# Calculated density and volume per atom for crystals that contain zirconium

SevenNet was used with SevenNet-l3i5 to calculate density and volume per atom. The calculations cover 17 crystals that contain zirconium. The table below gives the results. The mean atomic mass is not a calculated result. It follows directly from the chemical formula.

| crystal | mean atomic mass (u) | density (g/cm³) | volume per atom (Å³) |
|---|---|---|---|
| ZrPb4O6 (R-3c) | 92.37 | 8.977 | 17.1 |
| Zr2HfPb3O9 (P4/mmm) | 75.10 | 8.466 | 14.7 |
| Zr2InNi2 (P4/mbm) | 82.93 | 7.889 | 17.5 |
| PbZrO3 (R3m) | 69.28 | 7.513 | 15.3 |
| Sr3ZrHf2O9 (P4/mmm) | 57.00 | 6.576 | 14.4 |
| ZrVCN (P3m1) | 42.05 | 6.277 | 11.1 |
| ZrGeO4 (P4/mmm) | 37.98 | 6.002 | 10.5 |
| ZrO2 (Pca2_1) | 41.07 | 5.774 | 11.8 |
| Ba2SrZr3O9 (Cmm2) | 52.00 | 5.673 | 15.2 |
| Ca2ZrHfO6 (Fm-3m) | 44.59 | 5.242 | 14.1 |
| ZrHfTi2O8 (C222) | 41.12 | 5.198 | 13.1 |
| Zr3TiSe2O6 (Pm) | 47.96 | 5.110 | 15.6 |
| NaLaZr2O6 (Pmm2) | 44.03 | 5.005 | 14.6 |
| SrCaZr2O6 (I-42m) | 40.61 | 4.824 | 14.0 |
| Zr3HfS8 (I-42m) | 59.05 | 4.629 | 21.2 |
| ZrSiO4 (P2_1/m) | 30.55 | 4.574 | 11.1 |
| Zr3Si5C8 (P3m1) | 31.89 | 4.137 | 12.8 |

The density ranges from 4.137 g/cm³ for Zr3Si5C8 to 8.977 g/cm³ for ZrPb4O6. In this table, a higher density tends to go with a higher mean atomic mass. The tendency has exceptions. ZrGeO4 and Zr3HfS8 are an example of an exception. Although the density of ZrGeO4 is higher, at 6.002 g/cm³ against 4.629 g/cm³, its mean atomic mass is lower, at 37.98 u against 59.05 u. Density is mean atomic mass over volume per atom. Zr3HfS8 has the heavier atoms, so its lower density comes from its volume. Each atom of Zr3HfS8 occupies 21.2 Å³ on average, and each atom of ZrGeO4 occupies 10.5 Å³. For Zr3HfS8 the density is 4.629 g/cm³, and for ZrSiO4 it is 4.574 g/cm³. These are close. The mean atomic mass is 59.05 u and 30.55 u, which is a clear difference. Of the crystals in the table, 3 contain lead. Their mean density is 8.319 g/cm³. For the rest the mean is 5.494 g/cm³.

Whether each crystal can be made is not determined by calculations of this kind. Some are known only on paper.